Density of states at the Fermi level and formation energy for a set of crystals that contain cobalt

We calculated density of states at the Fermi level and formation energy for 6 crystals that contain cobalt. The method was PBEsol, and the program was VASP. The mean atomic mass is not a result of the calculations. It follows from the formula.

\begin{tabular}{lrrrr}
\hline
crystal & structure & mean atomic mass (u) & DOS at the Fermi level (states/eV per atom) & formation energy (eV/atom) \\
\hline
CoNi3Si4 & R3 & 43.42 & 0.2 & -0.579 \\
CoNiSi & P6\_3/mmc & 48.57 & 0.6 & -0.532 \\
CoNi3Si4 & Pm & 43.42 & 0.3 & -0.611 \\
Mn4Co4CN & P4/mmm & 48.15 & 1.1 & -0.010 \\
Co2Ni3Cu & C2/m & 59.58 & 0.8 & 0.030 \\
TaAl2Co & I-4m2 & 73.46 & 0.6 & -0.191 \\
\hline
\end{tabular}

- Where the density of states at the Fermi level is higher, the formation energy is usually higher too.
- One exception involves CoNi3Si4 (Pm) and CoNi3Si4 (R3). Of the two, CoNi3Si4 (Pm) has the higher density of states at the Fermi level, 0.3 states/eV per atom to 0.2 states/eV per atom. Its formation energy, at −0.611 eV/atom, is lower than the −0.579 eV/atom of CoNi3Si4 (R3).
- For the formation energy, CoNi3Si4 (Pm) marks the low end of the table and Co2Ni3Cu the high end.
- The 3 crystals that contain silicon have a mean formation energy of −0.574 eV/atom. The others average −0.057 eV/atom.